We calculated the mean nearest-neighbour distance and Fermi velocity of 10 crystals of two elements with PBE, running the calculations in Quantum ESPRESSO. The table gathers the results. Note the difference in origin: the mean atomic mass follows from the formula, not from the calculations.

```
crystal    structure  mean nearest-neighbour distance (Å)  mean atomic mass (u)  mean Fermi velocity (×10⁵ m/s)
PbBi          P4/mmm                               3.5396                208.09                           11.05
BiSb     zinc blende                               3.0877                165.37                            5.19
NiPt       CsCl type                               2.5838                126.89                            2.91
ZrPd       CsCl type                               2.9011                 98.82                            4.69
GaTe       rock salt                               2.9564                 98.66                           11.02
CrSe        wurtzite                               2.5136                 65.48                            3.02
CrSe     zinc blende                               2.5149                 65.48                            4.20
Y2C             R-3m                               2.4786                 63.27                            2.19
CoCu3          P-6m2                               2.5250                 62.39                            4.31
PO2         fluorite                               2.0683                 20.99                            4.74
```

A crystal with a larger mean nearest-neighbour distance will, more often than not, also have a higher Fermi velocity. Not every pair follows this rule. NiPt has a larger mean nearest-neighbour distance than PO2 (2.5838 Å against 2.0683 Å), yet its Fermi velocity is lower: 2.91 ×10⁵ m/s against 4.74 ×10⁵ m/s.